# Calculated degree of spin polarisation near the Fermi level, density of states near the Fermi level and net spin moment per atom of crystals that contain oxygen

In this section I turn to 6 crystals that contain oxygen. Their degree of spin polarisation near the Fermi level, density of states near the Fermi level and net spin moment per atom, as listed below, come from calculations with revTPSS that I carried out in VASP 6.6.1.

| crystal | structure | degree of spin polarisation (%) | DOS within 0.2 eV of the Fermi level (states/eV per atom) | net moment per atom (μB) |
|---|---|---|---|---|
| BaCaRu2O6 | Amm2 | 29 | 0.344 | 0.386 |
| BaRuO3 | cubic perovskite | 22 | 0.362 | 0.431 |
| LaFeO3 | cubic perovskite | 61 | 0.493 | 0.566 |
| NiO | rock salt | 39 | 0.211 | 0.990 |
| NdO | zinc blende | 94 | 0.530 | 1.991 |
| TbO | rock salt | 82 | 1.607 | 2.874 |

By and large, net spin moment per atom and degree of spin polarisation near the Fermi level move in the same direction in this table. A counterexample: BaRuO3 (net spin moment per atom 0.431 μB, degree of spin polarisation near the Fermi level 22 %) and BaCaRu2O6 (net spin moment per atom 0.386 μB, degree of spin polarisation near the Fermi level 29 %). The net spin moment per atom of BaRuO3 is larger, yet its degree of spin polarisation near the Fermi level is lower. Of the crystals in the table, TbO has the largest net spin moment per atom, 2.874 μB, and BaCaRu2O6 the smallest, 0.386 μB.